# Point defects in crystals that contain oxygen, calculated defect formation energy, maximum shift of a host atom and outward shift of the neighbours

Defect formation energy, maximum shift of a host atom and outward shift of the neighbours were calculated for 10 point defects in crystals that contain oxygen with SevenNet-0 in SevenNet 0.13.0 and are collected below.

```
crystal,crystal structure,defect,defect formation energy (eV),max. shift of a host atom (Å),mean outward shift of neighbours (Å)
MgZn5O6,R3,"O vacancy (site 3 of 4), cell of 23 atoms",4.56,0.2,-0.211
AlGaO3,R32,"Al-on-Ga antisite, cell of 40 atoms",-2.97,0.1,-0.057
Al3GaO6,R3,"Al-on-Ga antisite, cell of 40 atoms",-2.95,0.1,-0.054
Ba2Hf7O16,R-3,"O vacancy (site 3 of 4), cell of 24 atoms",6.95,0.2,0.002
Na6BrClO2,Fm-3m,"Br-on-Cl antisite, cell of 40 atoms",0.29,0.0,0.020
Si2GeSnO8,Cmm2,"O vacancy (next to 1 Ge and 2 Si), cell of 23 atoms",4.23,0.5,0.075
ZrTi3O8,Cm,"Zr-on-Ti antisite (site 2 of 3), cell of 36 atoms",-0.73,0.2,0.106
GeO2,Pa-3,"Ge vacancy, cell of 23 atoms",5.21,0.2,0.143
AlGaIn2O6,R3,"In vacancy (site 2 of 2), cell of 39 atoms",6.89,0.4,0.160
ScZrTaO6,P4_2nm,"Ta vacancy, cell of 35 atoms",17.56,0.8,0.294
```

The Ta vacancy in ScZrTaO6 has the largest maximum shift of a host atom in the table, 0.8 Å. The Br-on-Cl antisite in Na6BrClO2 has the smallest, 0.0 Å. Where the defect formation energy is higher, the maximum shift of a host atom is mostly larger too. The O vacancy in Ba2Hf7O16 vs the O vacancy in Si2GeSnO8: the defect formation energy of the O vacancy in Ba2Hf7O16 is higher (6.95 eV vs 4.23 eV), its maximum shift of a host atom smaller (0.2 Å vs 0.5 Å). Contrary to the trend. Energies are for neutral defects, with atoms taken from or returned to the pure elements.